Elastic constant C12, elastic constant C44 and density of states near the Fermi level of crystals that contain potassium

The elastic constant C12, elastic constant C44 and density of states near the Fermi level given below were computed for 15 crystals that contain potassium at the PBEsol level, with the unnamed code used for all runs.

```
crystal	C12 (GPa)	C44 (GPa)	DOS within 0.2 eV of the Fermi level (states/eV per atom)
K2MnCoF6 (P4/mmm)	60	26.1	0.54
KCoF3 (cubic perovskite)	61	30.2	0.91
KTi2PC (P4mm)	72	1.4	0.32
KBaV2O6 (Fm-3m)	117	135.2	0.22
KBaTa2O6 (Fm-3m)	95	92.7	0.16
KTiS2 (P-3m1)	34	36.4	0.66
K4PbP2 (R-3m)	11	7.0	0.94
KBaTi2O6 (Fm-3m)	95	93.4	0.46
K2NbRuO6 (Fm-3m)	81	92.7	0.52
K2ZrRuO6 (Fm-3m)	69	75.4	0.48
KSrTi2O6 (P4/mmm)	121	92.6	0.45
KSrNb2O6 (P4/mmm)	157	83.9	0.17
KScNb2O6 (P4/mmm)	110	8.8	0.48
K2WCl6 (Fm-3m)	13	10.3	1.06
KIn2TlC2 (P-6m2)	69	18.4	0.20
```

Density of states near the Fermi level and elastic constant C12 run roughly against each other: the crystals with a higher density of states near the Fermi level mostly have a lower elastic constant C12. A counterexample is given by KScNb2O6 and KIn2TlC2. Although KScNb2O6 has the higher density of states near the Fermi level (0.48 states/eV per atom against 0.20 states/eV per atom), a higher elastic constant C12 is obtained for it (110 GPa against 69 GPa). The 8 crystals that contain oxygen have a mean density of states near the Fermi level of 0.37 states/eV per atom. For the remaining crystals it is 0.66 states/eV per atom.

Whether each of these crystals can be made is not settled by calculations like these, and some exist only on paper.